**Crystals that contain aluminium: net spin moment per atom and formation energy**

I calculated the net spin moment per atom and formation energy of 11 crystals that contain aluminium with LDA, using GPAW, and collected the results in the table below. The column with the mean atomic mass comes from the formulas, not from the calculations.

```
crystal                net moment per atom (μB)  formation energy (eV/atom)  mean atomic mass (u)
Ti2MnAl2FePd2 (P-4m2)                     0.033                      -0.576                 59.17
LaScTiAlO6 (R3)                           0.100                      -3.489                 35.47
Ti2MnAl2FePt2 (P-4m2)                     0.106                      -0.739                 81.33
Al2GaNi9 (P4/mmm)                         0.122                      -0.421                 54.33
La2AlRuSe6 (P4/mmm)                       0.138                      -0.926                 87.97
La2AlFeO6 (P4/mmm)                        0.232                      -3.202                 45.66
NbAlCo2 (Heusler)                         0.378                      -0.459                 59.44
MnAl3 (Cu3Au type)                        0.451                      -0.092                 33.97
Mn2Al2SiPb (P4mm)                         0.461                       0.025                 66.52
Cr2AlBi (P2_1)                            0.473                       0.497                 84.99
Mn2Al2SnPb (P4mm)                         0.522                       0.057                 81.62
```

Most crystals with a higher formation energy also come out with a larger net spin moment per atom. This does not hold for Ti2MnAl2FePd2 and La2AlFeO6: Ti2MnAl2FePd2 has the higher formation energy of the two, -0.576 eV/atom against -3.202 eV/atom, and still the smaller net spin moment per atom, 0.033 μB against 0.232 μB. The net spin moment per atom is largest for Mn2Al2SnPb, at 0.522 μB, and smallest for Ti2MnAl2FePd2, at 0.033 μB. The 3 crystals that contain titanium have a mean net spin moment per atom of 0.080 μB, the others one of 0.347 μB.